### Crystals that contain nitrogen: minimum direct gaps

Below you'll find minimum direct gaps of 16 crystals that contain nitrogen, as calculated with PBEsol in GPAW 26.7.0. For the structures themselves, a prior relaxation with PBE was used. Unlike the other columns, the mean atomic mass follows from the formula alone.

| crystal | structure | minimum direct gap (eV) | mean atomic mass (u) |
|---|---|---|---|
| TaInN2F2 | P-4m2 | 1.2 | 60 |
| GaInN2 | P4/nmm | 0.8 | 53 |
| Al2GaIn3N6 | Cm | 0.8 | 46 |
| Al2InP2N | I-4m2 | 0.2 | 41 |
| ScAl2In2N5 | C2/m | 2.0 | 40 |
| Al2GaInN4 | Cm | 1.5 | 37 |
| Al3Ga5N8 | P3m1 | 2.5 | 34 |
| Al2Ga2PN3 | Fmm2 | 1.1 | 33 |
| Y3Si6N11 | P4bm | 3.0 | 29 |
| YAl3N4 | Cmmm | 1.6 | 28 |
| ScAlN2 | Pna2_1 | 3.0 | 25 |
| ScAlN2 | P4/mmm | 0.6 | 25 |
| AlN | P6_3/mmc | 3.3 | 20 |
| Si2N2O | Cmc2_1 | 4.8 | 20 |
| AlBN2 | P-4m2 | 2.9 | 16 |
| AlB5N6 | P3m1 | 4.5 | 14 |

The largest minimum direct gap in the table belongs to Si2N2O at 4.8 eV, and the smallest to Al2InP2N at 0.2 eV. By and large, the minimum direct gap is smaller for crystals whose mean atomic mass is higher. An exception shows up with ScAl2In2N5, whose mean atomic mass of 40 u is higher than that of ScAlN2 (P4/mmm) (25 u). Its minimum direct gap, 2.0 eV, is nonetheless larger than the 0.6 eV of ScAlN2 (P4/mmm).